Using the unnamed code with PBE, the mean nearest-neighbour distance and maximum atomic spin moment of 13 crystals of space group P4/mmm that contain platinum were calculated, and they are listed in the following table. The mean atomic mass is taken from the formula, so it is not an output of the calculations.

| crystal | mean nearest-neighbour distance (Å) | mean atomic mass (u) | max. spin moment of an atom (μB) |
|---|---|---|---|
| Mn2Fe4CoPt | 2.483 | 73.41 | 2.58 |
| CoNi2Cu4Pt | 2.546 | 78.20 | 1.76 |
| CoCu6Pt | 2.557 | 79.41 | 1.53 |
| FeCoNiPt | 2.519 | 92.14 | 2.88 |
| MnCo2Ni2CuPt2 | 2.535 | 92.99 | 3.25 |
| MnCo2Ni2Pt2Ru | 2.543 | 97.68 | 3.34 |
| Fe5Co2Pt3 | 2.555 | 98.23 | 3.05 |
| Mn5Pt2Re | 2.629 | 106.38 | 3.09 |
| FePt | 2.695 | 125.46 | 2.98 |
| FeCo6Pt7 | 2.668 | 126.79 | 2.98 |
| NiPt2Ru | 2.645 | 137.48 | 0.36 |
| FePt3 | 2.758 | 160.27 | 3.34 |
| FeHgPt2 | 2.707 | 161.65 | 3.10 |

FePt3 has the largest mean nearest-neighbour distance in the table, 2.758 Å, and Mn2Fe4CoPt has the smallest, 2.483 Å. Crystals with a higher mean atomic mass mostly have a larger mean nearest-neighbour distance as well. The tendency does not hold for MnCo2Ni2Pt2Ru and CoCu6Pt. Although the mean atomic mass of MnCo2Ni2Pt2Ru is higher (97.68 u against 79.41 u), its mean nearest-neighbour distance is smaller (2.543 Å against 2.557 Å).